Computed outward shift of the neighbours and defect formation energy for nitrogen vacancies

What follows is a table of 13 nitrogen vacancies with their outward shift of the neighbours and defect formation energy, each value calculated with r2SCAN in VASP.

| crystal | crystal structure | defect | mean outward shift of neighbours (Å) | defect formation energy (eV) |
|---|---|---|---|---|
| Al3B5N8 | Cm | N vacancy (site 7 of 8), cell of 31 atoms | 0.11 | 6.679 |
| Al6As3PN2 | P31m | N vacancy, cell of 35 atoms | 0.04 | 4.013 |
| AlIn2N3 | P3m1 | N vacancy (next to 3 Al and 1 In), cell of 23 atoms | 0.04 | 3.879 |
| Sc3AlN4 | C2/m | N vacancy (next to 2 Al and 4 Sc), cell of 47 atoms | 0.08 | 3.794 |
| ScAlN2 | P4/mmm | N vacancy (next to 4 Al and 2 Sc), cell of 31 atoms | 0.07 | 3.780 |
| ZrHfN2 | R-3m | N vacancy, cell of 27 atoms | 0.04 | 3.718 |
| Zr2Hf2N3 | R3m | N vacancy (next to 3 Hf and 3 Zr), cell of 27 atoms | 0.03 | 3.660 |
| Si3N4 | Fd-3m | N vacancy, cell of 27 atoms | 0.01 | 3.639 |
| Hf3TiN4 | Pm-3m | N vacancy (next to 4 Hf and 2 Ti), cell of 31 atoms | -0.01 | 3.542 |
| Si3Ge2SnN8 | Pm | N vacancy (site 6 of 8), cell of 27 atoms | 0.07 | 3.425 |
| Sc2Al3InN6 | Cm | N vacancy (next to 2 Al, 2 In and 2 Sc), cell of 35 atoms | 0.02 | 3.373 |
| ScInN2 | Pmmn | N vacancy (next to 4 In and 2 Sc), cell of 31 atoms | 0.00 | 2.874 |
| Sr4MgZnN4 | Cmmm | N vacancy (next to 1 Mg), cell of 29 atoms | 0.03 | 1.784 |

No crystal in the table has an outward shift of the neighbours above that of the N vacancy in Al3B5N8, which is 0.11 Å, or below that of the N vacancy in Hf3TiN4, which is -0.01 Å. The outward shift of the neighbours follows the defect formation energy fairly well, in the sense that crystals whose defect formation energy is higher mostly have a larger outward shift of the neighbours too. The N vacancy in Hf3TiN4 and the N vacancy in Sr4MgZnN4 go against the trend. With a defect formation energy of 3.542 eV, the N vacancy in Hf3TiN4 lies above the N vacancy in Sr4MgZnN4 at 1.784 eV, while its outward shift of the neighbours is smaller, at -0.01 Å against 0.03 Å. The mean outward shift of the neighbours is 0.06 Å for the 6 crystals that contain aluminium and 0.02 Å for all the others.

These are neutral defects, and their energies assume the atoms are exchanged with the pure elements.